The table covers 9 point defects in crystals that contain germanium. Its columns give the outward shift of the neighbours and maximum shift of a host atom, as calculated with Tersoff in LAMMPS 22 Jul 2025.

```
crystal	crystal structure	defect	mean outward shift of neighbours (Å)	max. shift of a host atom (Å)
Si13Ge	Cm	Si vacancy (site 13 of 13), cell of 27 atoms	0.185	0.2
Si3Ge	C2/m	Si vacancy (next to 2 Ge and 2 Si), cell of 31 atoms	0.173	0.2
SiGe2	I4_1/amd	Si vacancy, cell of 29 atoms	0.130	0.1
SiGe5	P6_3mc	Ge vacancy (site 1 of 5), cell of 35 atoms	0.119	0.1
SiGe	P2_1	Ge vacancy (site 1 of 8), cell of 31 atoms	0.101	0.2
SiGe11	Cm	Ge vacancy (site 2 of 11), cell of 23 atoms	0.089	0.1
Si5Ge3	C2/c	Ge-on-Si antisite (site 3 of 3), cell of 32 atoms	0.033	0.0
Si11Ge	P3m1	Si-on-Ge antisite, cell of 48 atoms	-0.031	0.0
SiGe3	Cm	Si-on-Ge antisite (site 8 of 9), cell of 36 atoms	-0.032	0.0
```

The smallest outward shift of the neighbours is found for the Si-on-Ge antisite in SiGe3, with -0.032 Å. The largest is found for the Si vacancy in Si13Ge, with 0.185 Å. The table shows a tendency. The larger the maximum shift of a host atom, the larger the outward shift of the neighbours, in most cases. The tendency does not hold for the Ge vacancy in SiGe and the Si vacancy in SiGe2. The maximum shift of a host atom of the Ge vacancy in SiGe is larger: 0.2 Å against 0.1 Å. But its outward shift of the neighbours is smaller: 0.101 Å against 0.130 Å.